Table of lattice parameter a and effective hole mass for crystals of space group C2/m

The following data cover 8 crystals of space group C2/m. Their lattice parameter a and effective hole mass were calculated with r2SCAN+D4, using VASP.

```
crystal        a (Å)  hole mass (mₑ)
Mg3Bi2S2Cl8  12.5580            2.54
Cd3Bi2S2Cl8  12.9590            1.80
Hg3Bi2S2Cl8  13.0384            1.60
Zn3Bi2S2Cl8  12.3843            1.56
BiI          14.9165            0.53
AlSe         10.1132            0.48
BiBr         13.7855            0.47
BiCl         12.8461            0.33
```

The largest effective hole mass in the table belongs to Mg3Bi2S2Cl8, at 2.54 mₑ, and the smallest to BiCl, at 0.33 mₑ. Judged from this table, lattice parameter a and effective hole mass are not related in any obvious manner. A nearly identical lattice parameter a need not mean a similar effective hole mass, as Mg3Bi2S2Cl8 (12.5580 Å, 2.54 mₑ) and Zn3Bi2S2Cl8 (12.3843 Å, 1.56 mₑ) show. The series BiCl 0.33 mₑ, BiBr 0.47 mₑ, BiI 0.53 mₑ, in which one element moves down its group, shows an effective hole mass that rises at every step.